# Calculated maximum atomic spin moment and density of states near the Fermi level for crystals that contain oxygen

Below are the maximum atomic spin moment and density of states near the Fermi level of 8 crystals that contain oxygen, all calculated with PBEsol using SIESTA. For the structures, I used the result of a relaxation with PBE done before these runs.

```
crystal	max. spin moment of an atom (μB)	DOS within 0.2 eV of the Fermi level (states/eV per atom)
Sr2MgReO6 (Fm-3m)	0.582	0.39
FeSnBi2O6 (Cm)	3.645	0.28
ZnCu2SiO4 (P-3m1)	0.001	0.38
CoNiPd2O4 (C2/m)	0.544	0.51
NaNb2FeO6 (P4/mmm)	3.425	0.68
Mg2CuO3 (Immm)	0.402	0.55
Ba2FeNiO6 (P4/mmm)	2.822	0.72
TiVO4 (I-4m2)	0.939	0.54
```

In this table, the density of states near the Fermi level and the maximum atomic spin moment show no clear relation.